## Calculated bulk modulus and Debye temperature of crystals of 5 elements

We calculated the bulk modulus and Debye temperature of 7 crystals of 5 elements with SevenNet-l3i5, using SevenNet 0.13.0, and collect the results here.

| crystal | structure | bulk modulus (GPa) | elastic Debye temperature (K) |
|---|---|---|---|
| Ti2CoCu2Pt2Ru | Pmmm | 195.65 | 299.1 |
| Al3Ga5Te2Se2S4 | P1 | 27.67 | 201.6 |
| LaYScAlO6 | R3 | 154.18 | 547.6 |
| BaCNClO | P2_1/m | 29.53 | 239.8 |
| ScAlGaInO6 | R3 | 183.64 | 587.5 |
| AlGaIn2Te3Se | Immm | 37.59 | 196.2 |
| BaSrTiSnO6 | Pmm2 | 132.94 | 512.6 |

In this table, Ti2CoCu2Pt2Ru has the highest bulk modulus, at 195.65 GPa, and Al3Ga5Te2Se2S4 the lowest, at 27.67 GPa. There is a tendency for the Debye temperature and the bulk modulus to rise together, so a higher Debye temperature usually comes with a higher bulk modulus. One exception is LaYScAlO6, with a Debye temperature of 547.6 K and a bulk modulus of 154.18 GPa, compared with Ti2CoCu2Pt2Ru, with a Debye temperature of 299.1 K and a bulk modulus of 195.65 GPa. Its Debye temperature is higher, but its bulk modulus is lower.